The table below lists the change in volume per atom and maximum atomic spin moment of 6 point defects in crystals that contain sulfur, all calculated with r2SCAN+rVV10 in the unnamed plane-wave code.

\begin{tabular}{lrrrr}
\hline
crystal & crystal structure & defect & change in volume (\%) & max. spin moment of an atom (μB) \\
\hline
SnS2 & CdI2 type & Ag-doped, cell of 27 atoms & -1.530 & 0.2 \\
SnS & Pnma & Rh-doped, cell of 32 atoms & -2.445 & 0.5 \\
CdS & zinc blende & Pd-doped, cell of 32 atoms & -1.117 & 0.9 \\
CuInS2 & I-42d & Ni-doped, cell of 40 atoms & -2.076 & 1.3 \\
MoS2 & P6\_3/mmc & Fe-doped, +0.75\% biaxial strain in the (0001) plane, cell of 24 atoms & -0.527 & 2.3 \\
ZnS & zinc blende & 12.5\% Co & -0.667 & 2.4 \\
\hline
\end{tabular}

Maximum atomic spin moment and change in volume per atom broadly go together here: a larger maximum atomic spin moment usually comes with a larger change in volume per atom. Rh-doped SnS goes against this: its maximum atomic spin moment is larger than that of Ag-doped SnS2 (0.5 μB against 0.2 μB), yet its change in volume per atom is smaller (-2.445 % against -1.530 %). Of the crystals listed, Fe-doped MoS2 has the largest change in volume per atom, at -0.527 %, whilst Rh-doped SnS has the smallest, at -2.445 %.